This entry collects minimum direct gap, ionisation energy and electron affinity of 13 films with (010) faces. We calculated everything with LDA, using GPAW. All geometries had been relaxed with PBEsol before this step.

| crystal | crystal structure | film | minimum direct gap (eV) | ionisation energy (eV) | electron affinity (eV) |
|---|---|---|---|---|---|
| HfO2(010) | P2_12_12 | 10.3 Å | 2.53 | 4.57 | 2.09 |
| InI(010) | Cmcm | 12.5 Å | 1.51 | 4.81 | 3.42 |
| Sn2Pb3Te3Se2(010) | Imm2 | 12.5 Å | 0.60 | 4.32 | 3.73 |
| AgBiO2(010) | C2/m | 5.3 Å | 1.27 | 5.08 | 3.81 |
| Ga2HgSe2(010) | C2/m | 3.7 Å | 1.43 | 5.11 | 3.88 |
| Al2GaSb3(010) | Imm2 | 13.0 Å | 1.05 | 4.75 | 4.19 |
| Ga2AsP(010) | Cm | 11.7 Å | 1.52 | 5.39 | 4.20 |
| AlIn2P3(010) | Cc | 12.2 Å | 1.48 | 5.49 | 4.33 |
| Bi2Se3(010) | Pnma | 4.1 Å | 1.05 | 5.53 | 4.55 |
| Si2GeN4(010) | P2_1/m | 6.0 Å | 1.61 | 6.29 | 4.69 |
| TiO2(010) | Pnma | 7.5 Å | 3.32 | 8.04 | 4.76 |
| GaHO2(010) | Pnma | 6.0 Å | 2.89 | 7.73 | 4.84 |
| In4Te3O3(010) | Cm | 6.3 Å | 0.49 | 5.55 | 5.06 |

Electron affinity and ionisation energy tend to go up together here: where the electron affinity is larger, the ionisation energy is mostly higher as well. Not every pair follows it. For Al2GaSb3(010) the electron affinity is 4.19 eV and for AgBiO2(010) it is 3.81 eV, but the ionisation energy of Al2GaSb3(010) (4.75 eV) is lower than that of AgBiO2(010) (5.08 eV). Likewise for In4Te3O3(010) and TiO2(010): with 5.06 eV against 4.76 eV, In4Te3O3(010) has the larger electron affinity, yet In4Te3O3(010) is the one whose ionisation energy is lower (5.55 eV vs. 8.04 eV). The electron affinity of Si2GeN4(010) (4.69 eV) is almost that of TiO2(010) (4.76 eV), while the ionisation energy is 6.29 eV for Si2GeN4(010) and 8.04 eV for TiO2(010). Of all crystals in the table, TiO2(010) has the highest ionisation energy (8.04 eV) and Sn2Pb3Te3Se2(010) the lowest ionisation energy (4.32 eV).